We calculated lattice parameter a and density for 7 crystals of space group P-43m that contain tantalum with PBE, using VASP 6.6.1, and put the results in the table below. The mean atomic mass follows directly from the chemical formula, so no calculation was needed for it.

| crystal | mean atomic mass (u) | a (Å) | density (g/cm³) |
|---|---|---|---|
| TaAl5 | 52.6 | 5.86 | 2.61 |
| Sc4Ta | 72.2 | 5.02 | 4.73 |
| Ti4Ta | 74.5 | 4.60 | 6.36 |
| Ta3N4 | 85.6 | 4.69 | 9.63 |
| ZrTa3N4 | 86.3 | 5.17 | 8.30 |
| Ta4N | 147.6 | 4.41 | 14.30 |
| Ta4O | 148.0 | 4.39 | 14.48 |

Of all the crystals listed, TaAl5 comes out with the largest lattice parameter a, 5.86 Å, while Ta4O has the smallest, 4.39 Å. Density and lattice parameter a mostly pull in opposite directions in this table. One exception is Ta3N4 against Ti4Ta: Ta3N4 has the higher density (9.63 g/cm³ versus 6.36 g/cm³), but its lattice parameter a is larger, 4.69 Å versus 4.60 Å.